**Density of states near the Fermi level, surface energy and mean nearest-neighbour distance of films with (11-20) faces from calculation**

We calculated the density of states near the Fermi level, surface energy and mean nearest-neighbour distance of 10 films with (11-20) faces with PBEsol in GPAW 26.7.0. The results are collected in the table.

```
crystal           crystal structure   film  DOS within 0.2 eV of the Fermi level (states/eV per atom)  surface energy (J/m²)  mean nearest-neighbour distance (Å)
WMoC(11-20)                    P3m1  6.1 Å                                                        0.8                   3.51                                 2.06
TiTaC(11-20)                    R3m  7.7 Å                                                        0.9                   3.48                                 2.08
BaSrAlGa3(11-20)               P3m1  6.6 Å                                                        0.7                   0.92                                 2.83
CuAuSnBi(11-20)                P3m1  6.5 Å                                                        0.5                   0.74                                 2.67
Si2GeC(11-20)                P6_3mc  3.4 Å                                                        0.1                   0.50                                 1.93
CoCu(11-20)                    R-3m  8.6 Å                                                        1.0                   2.34                                 2.39
Ti(11-20)                    P6/mmm  6.8 Å                                                        1.9                   2.30                                 2.63
SiGeC(11-20)                   P3m1  6.6 Å                                                        0.2                   1.20                                 1.96
AlInCO(11-20)                  P3m1  5.1 Å                                                        0.3                   1.28                                 1.92
NbSi2B(11-20)                   R3m  4.7 Å                                                        0.5                   1.69                                 2.18
```

The density of states near the Fermi level and the surface energy tend to rise together: a higher density of states near the Fermi level usually comes with a higher surface energy. Ti(11-20) and WMoC(11-20) run against this tendency. The density of states near the Fermi level is 1.9 states/eV per atom for Ti(11-20) and 0.8 states/eV per atom for WMoC(11-20), but the surface energy of Ti(11-20), 2.30 J/m², is lower than that of WMoC(11-20), 3.51 J/m². Among these crystals, the density of states near the Fermi level is highest for Ti(11-20), at 1.9 states/eV per atom, and lowest for Si2GeC(11-20), at 0.1 states/eV per atom.